### Computed surface energy and work function for films with (100) faces

The table below lists the surface energy and work function of 8 films with (100) faces, calculated with PBE in Quantum ESPRESSO.

```
crystal       crystal structure    film  surface energy (J/m²)  work function (eV)
HfNb2C3(100)               C2/m   9.6 Å                    3.2                 3.7
Ti2SiGe(100)               C2/m   8.9 Å                    1.0                 3.7
WMoC2(100)                 Imm2   4.4 Å                    3.6                 4.4
Y2BiO2(100)              I4/mmm   3.9 Å                    0.8                 4.6
YSc5N6(100)                C2/m  14.6 Å                    2.7                 3.3
RuTeSe(100)              Pmn2_1   5.9 Å                    1.1                 4.8
NiCu2(100)                 C2/m   3.8 Å                    1.8                 4.8
ScB2N3(100)                C2/m  15.9 Å                    0.3                 4.3
```

Among these crystals, WMoC2(100) shows the highest surface energy (3.6 J/m²), while ScB2N3(100) shows the lowest (0.3 J/m²). For the crystals listed, the work function varies without any clear dependence on the surface energy.